Computed lattice parameter a and density of crystals of the Cu3Au type that contain nickel

I ran MACE-MPA-0 calculations in MACE 0.3.16 for 18 crystals of the Cu3Au type that contain nickel, and the table gives their lattice parameter a and density. Unlike the other columns, the mean atomic mass follows from the formula alone and needs no calculation.

| crystal | a (Å) | mean atomic mass (u) | density (g/cm³) |
|---|---|---|---|
| AlNi3 | 3.561 | 50.77 | 7.46 |
| ZnNi3 | 3.580 | 60.36 | 8.74 |
| Ni3Sb | 3.725 | 74.46 | 9.57 |
| ZrNi3 | 3.763 | 66.83 | 8.33 |
| NiAg3 | 4.023 | 95.58 | 9.75 |
| NiAu3 | 4.029 | 162.40 | 16.50 |
| NiCu3 | 3.605 | 62.33 | 8.83 |
| NiIr3 | 3.807 | 158.84 | 19.12 |
| Al3Ni | 3.806 | 34.91 | 4.21 |
| InNi3 | 3.740 | 72.72 | 9.23 |
| ScNi3 | 3.712 | 55.26 | 7.18 |
| Ni3Cu | 3.550 | 59.91 | 8.89 |
| NiPt3 | 3.882 | 160.98 | 18.28 |
| Cd3Ni | 4.188 | 98.98 | 8.95 |
| Ni3Pb | 3.804 | 95.82 | 11.56 |
| YNi3 | 3.872 | 66.25 | 7.58 |
| GaNi3 | 3.581 | 61.45 | 8.89 |
| NbNi3 | 3.695 | 67.25 | 8.85 |

Crystals with a larger lattice parameter a mostly have a higher mean atomic mass as well. Al3Ni does not follow this: its lattice parameter a is larger than that of NiCu3 (3.806 Å against 3.605 Å), yet its mean atomic mass is lower (34.91 u against 62.33 u). In this set, Cd3Ni has the largest lattice parameter a and Ni3Cu the smallest lattice parameter a, with values of 4.188 Å and 3.550 Å.